The following table gathers calculated band gap, electron affinity and ionisation energy for 9 sheets that contain tungsten. The calculations were performed in GPAW at the LDA level. The geometries used here are those obtained from an earlier relaxation with rev-vdW-DF2.

```
crystal                      form  band gap (eV)  electron affinity (eV)  ionisation energy (eV)
WMoS4                single layer           1.75                   4.317                   6.069
WO2                  single layer           1.39                   5.328                   6.715
WS2                      2 layers           1.38                   4.205                   5.580
WMoTe2Se2            single layer           1.26                   3.823                   5.079
WTeSe                    2 layers           1.12                   3.790                   4.907
WSe2                     4 layers           1.07                   4.062                   5.133
WTe2       turned 180°, Te over W           1.01                   3.900                   4.912
W2Te3Se                  2 layers           1.01                   4.089                   5.096
WMoTe4                   3 layers           0.87                   4.111                   4.986
```

The electron affinity is largest for WO2, with 5.328 eV, and smallest for WTeSe, with 3.790 eV. A larger electron affinity tends to accompany a higher ionisation energy in this table.

Compare WMoTe4 with WSe2: the electron affinity is larger for WMoTe4 (4.111 eV, against 4.062 eV), whereas the ionisation energy is lower (4.986 eV, against 5.133 eV). For the other crystals the mean electron affinity is 4.478 eV, while for the 5 that contain tellurium it is 3.943 eV.